Calculated band gap and electron affinity for films with (100) faces

Using Quantum ESPRESSO 7.5 with PBE, I calculated the band gap and electron affinity of 14 films with (100) faces, as listed below.

| crystal | crystal structure | film | band gap (eV) | electron affinity (eV) |
|---|---|---|---|---|
| LaAlO3(100) | I4/mcm | 5.4 Å | 3.56 | 2.088 |
| ZrO2(100) | P4_2/nmc | 5.4 Å | 2.64 | 2.307 |
| Mg3ZnO4(100) | I4/mmm | 6.4 Å | 2.28 | 2.567 |
| Si2CN4(100) | Aea2 | 8.3 Å | 3.65 | 2.864 |
| SiO2(100) | P2_1 | 4.4 Å | 5.36 | 3.001 |
| HfO2(100) | P4_2/mnm | 4.9 Å | 4.22 | 3.446 |
| Zn3Te2S(100) | I-4m2 | 4.2 Å | 1.79 | 3.446 |
| ZnCd2Te3(100) | I-4m2 | 6.8 Å | 1.48 | 3.736 |
| AlGa2SbP2(100) | I-4m2 | 4.1 Å | 0.94 | 3.778 |
| AlInO3(100) | C2/m | 19.2 Å | 2.38 | 4.220 |
| Te5Se(100) | P2 | 17.4 Å | 0.40 | 4.601 |
| ZnSiO3(100) | C2/m | 11.8 Å | 1.37 | 4.957 |
| GeSnO4(100) | P-42_1m | 4.7 Å | 2.16 | 5.699 |
| WO3(100) | P4/ncc | 10.7 Å | 1.46 | 7.145 |

Crystals with a larger electron affinity mostly had a smaller band gap. GeSnO4(100) and AlGa2SbP2(100) did not fit this. The electron affinity of GeSnO4(100) was larger (5.699 eV against 3.778 eV), but its band gap was larger, 2.16 eV against 0.94 eV. Of all the crystals in the table, WO3(100) came out with the largest electron affinity, 7.145 eV, while LaAlO3(100) came out with the smallest electron affinity, 2.088 eV.